**Computed maximum gap near the Fermi level and distance to the site's neighbours for a set of point defects in crystals that contain molybdenum**

This section reports the maximum gap near the Fermi level and distance to the site's neighbours of 11 point defects in crystals that contain molybdenum. The values were calculated with GPAW, using PBEsol.

| crystal | crystal structure | defect | max. gap near the Fermi level (eV) | mean distance to neighbours (Å) |
|---|---|---|---|---|
| MoTeS | – | 25% P, sheet | 0.535 | 2.38 |
| WMoTe2S2 | – | 16.7% V, sheet | 0.888 | 2.49 |
| MoSeS | – | 25% Bi, sheet | 0.271 | 2.71 |
| CaMoO4 | I4_1/a | 12.5% N | 2.097 | 1.82 |
| MoN2 | P6_3/mmc | V-doped, cell of 24 atoms | 0.837 | 2.04 |
| MoSe2 | – | 25% Nb, sheet | 1.464 | 2.56 |
| W3MoO12 | P4mm | 8.33% N | 0.279 | 1.73 |
| MoS2 | – | 12.5% P, sheet | 1.533 | 2.41 |
| MoTe2 | – | W-doped, sheet, cell of 36 atoms | 1.191 | 2.71 |
| WMoS4 | – | 16.7% Bi, sheet | 0.526 | 2.67 |
| Mo2TeSeS2 | – | 12.5% Fe, sheet | 0.375 | 2.37 |

The maximum gaps near the Fermi level and distances to the site's neighbours in the table show no consistent connection. Averaged over the 6 crystals that contain sulfur, the distance to the site's neighbours is 2.50 Å. For the remaining crystals the mean is 2.17 Å.